Computed Debye temperature, Young's modulus and Poisson's ratio in a set of crystals of space group I-4m2 that contain sulfur

This table holds calculated Debye temperature, Young's modulus and Poisson's ratio for 16 crystals of space group I-4m2 that contain sulfur. The method was PET-OMat-S, and the program UPET.

| crystal | elastic Debye temperature (K) | Young's modulus (GPa) | Poisson's ratio |
|---|---|---|---|
| Ti4CS | 442 | 122 | 0.334 |
| Al2CuAsS2 | 391 | 93 | 0.292 |
| Zn3SeS2 | 319 | 81 | 0.290 |
| Zn5Se2S3 | 312 | 79 | 0.291 |
| Mg5TeS4 | 301 | 47 | 0.340 |
| MgZn2Se2S | 280 | 62 | 0.314 |
| Zn3TeS2 | 279 | 69 | 0.297 |
| Mg5Se3S2 | 279 | 45 | 0.348 |
| Zn5Te2S3 | 276 | 70 | 0.292 |
| Zn2HgS3 | 263 | 69 | 0.312 |
| Mg5TeSe2S2 | 257 | 42 | 0.347 |
| Zn2CdSe2S | 252 | 62 | 0.309 |
| Zn2Cd3TeS4 | 230 | 52 | 0.338 |
| Cd3SeS2 | 206 | 45 | 0.350 |
| Cd5Se2S3 | 205 | 45 | 0.347 |
| CdHg4S5 | 180 | 46 | 0.342 |

- Of all entries, Ti4CS has the highest Young's modulus (122 GPa) and Mg5TeSe2S2 the lowest (42 GPa).
- As a tendency, the crystals whose Young's modulus is higher show a lower Poisson's ratio.
- An exception is found in Ti4CS and Zn3TeS2: the Young's modulus of Ti4CS is higher (122 GPa against 69 GPa), but its Poisson's ratio of 0.334 is higher than the 0.297 of Zn3TeS2.
- Averaged over the 5 crystals that contain cadmium, the Young's modulus is 50 GPa, against 71 GPa for the remaining crystals.